Point defects in crystals that contain oxygen and their defect formation energy, gap between filled and empty levels and maximum shift of a host atom

Here are 12 point defects in crystals that contain oxygen. The columns show defect formation energy, gap between filled and empty levels and maximum shift of a host atom. These are calculated values. The method is r2SCAN, and the program is the unnamed code.

| crystal | crystal structure | defect | defect formation energy (eV) | gap between filled and empty levels (eV) | max. shift of a host atom (Å) |
|---|---|---|---|---|---|
| Lu2O3 | Ia-3 | Lu vacancy (site 2 of 2), cell of 39 atoms | 4.5 | 0.0 | 0.32 |
| ScGaO3 | Cm | Ga-on-Sc antisite (6-fold site), cell of 30 atoms | 4.6 | 3.4 | 0.12 |
| Rb2IBrO6 | R3m | O interstitial, cell of 31 atoms | 1.7 | 1.8 | 0.75 |
| SrMoO4 | I4_1/a | Sr vacancy, cell of 23 atoms | 11.9 | 0.7 | 0.40 |
| Si2N2O | Cmc2_1 | Si interstitial, cell of 41 atoms | 5.9 | 2.7 | 0.57 |
| Mg2ZnO3 | P-3m1 | Zn-on-Mg antisite, cell of 24 atoms | 2.9 | 3.4 | 0.03 |
| GaInO3 | R32 | Ga-on-In antisite, cell of 40 atoms | -0.5 | 2.3 | 0.18 |
| Si2GeO6 | C2 | Ge-on-Si antisite, cell of 36 atoms | 3.8 | 5.3 | 0.17 |
| MgZnO2 | R-3m | O vacancy, cell of 51 atoms | 5.7 | 2.4 | 0.20 |
| Sc2AsPO8 | I-4m2 | O vacancy (next to 1 P), cell of 47 atoms | 5.0 | 3.4 | 0.14 |
| In2O3 | R3m | O vacancy (site 3 of 3), cell of 34 atoms | 3.9 | 0.0 | 0.26 |
| InAu7O4 | C2/m | H interstitial, cell of 37 atoms | 0.9 | 0.0 | 0.71 |

The top value of the defect formation energy belongs to the Sr vacancy in SrMoO4: 11.9 eV. The bottom value belongs to the Ga-on-In antisite in GaInO3: -0.5 eV. Compare the gap between filled and empty levels with the defect formation energy. No clear pattern appears. 3 of the crystals contain indium. Their mean defect formation energy is 1.4 eV. For the others it is 5.1 eV. The defect energies are for neutral defects. The reference for exchanged atoms is the pure elements.